## Band gap, mean nearest-neighbour distance, ionisation energy and surface energy of films that contain indium

The table gives the band gap, mean nearest-neighbour distance, ionisation energy and surface energy calculated for 11 films that contain indium. The calculations were performed with VASP at the PBEsol level.

| crystal | crystal structure | film | band gap (eV) | mean nearest-neighbour distance (Å) | ionisation energy (eV) | surface energy (J/m²) |
|---|---|---|---|---|---|---|
| In3Sb2P(010) | Imm2 | 20.1 Å | 0.16 | 2.642 | 4.56 | 0.446 |
| GaInSb2(11-20) | R3m | 8.9 Å | 0.62 | 2.689 | 4.60 | 0.455 |
| In2AsN(11-20) | R3m | 5.8 Å | 0.24 | 2.244 | 4.83 | 0.550 |
| GaIn2Sb2As(11-20) | P3m1 | 4.4 Å | 1.14 | 2.610 | 4.91 | 0.403 |
| AlInAs2(11-20) | P3m1 | 12.4 Å | 1.06 | 2.492 | 5.10 | 0.553 |
| AlIn2As3(100) | Imm2 | 4.2 Å | 1.62 | 2.477 | 5.28 | 0.520 |
| AlIn2N3(100) | Cmc2_1 | 10.2 Å | 0.88 | 1.965 | 5.28 | 1.614 |
| InAs(11-20) | wurtzite | 4.3 Å | 1.73 | 2.583 | 5.32 | 0.430 |
| ZnIn2Se4(101) | I-42m | 10.2 Å | 1.06 | 2.470 | 5.72 | 0.505 |
| InAgS2(110) | I-42d | 6.2 Å | 1.51 | 2.426 | 5.84 | 0.417 |
| Ga2InN3(100) | Cmc2_1 | 5.0 Å | 1.16 | 1.902 | 5.98 | 1.800 |

Among the crystals considered, InAs(11-20) has the largest band gap, at 1.73 eV, while the smallest band gap, 0.16 eV, is obtained for In3Sb2P(010). Crystals with a higher ionisation energy tend to have a larger band gap as well. This tendency does not hold for Ga2InN3(100) and InAs(11-20). Although Ga2InN3(100) has the higher ionisation energy of the two (5.98 eV against 5.32 eV), its band gap, 1.16 eV, is smaller than that of InAs(11-20), 1.73 eV. The mean band gap amounts to 0.64 eV for the 3 crystals that contain antimony and to 1.16 eV for the others.